The table lists the minimum optical phonon frequency, maximum zone-centre phonon frequency without LO shift and volume per atom of 12 crystals that contain tellurium, which we calculate with Stillinger-Weber in LAMMPS 22 Jul 2025.

```
crystal	structure	min. optical phonon at Γ (cm⁻¹)	max. phonon at Γ, no LO shift (cm⁻¹)	volume per atom (Å³)
ZnHgTeS	Pmm2	84	418.9	26.4
Zn2TeSe	I-42d	103	318.0	25.6
Cd6TeSeS4	R3	82	364.5	26.7
Zn4Cd4Te5S3	P3m1	24	438.2	27.3
Cd5HgTe6	P3m1	23	203.2	33.9
Hg4Te3S	Pmm2	40	326.8	31.2
Zn7CdTe2S6	P3m1	30	446.3	22.7
Hg4Te3Se	R3m	26	202.3	32.2
Zn6TeSe5	R3	80	329.3	23.8
Zn4CdTe4S	Imm2	52	415.9	27.5
Zn5Cd2Te7	R3m	22	273.3	29.9
CdHg4Te5	R3m	22	197.9	33.8
```

Crystals with a larger volume per atom tend to have a lower minimum optical phonon frequency, although the trend is not strict. Cd6TeSeS4 departs from this trend: its volume per atom is larger than that of Zn7CdTe2S6 (26.7 Å³ against 22.7 Å³), yet its minimum optical phonon frequency is higher (82 cm⁻¹ against 30 cm⁻¹). Averaged over the 4 crystals that contain selenium, the minimum optical phonon frequency is 73 cm⁻¹, compared with 37 cm⁻¹ for the rest.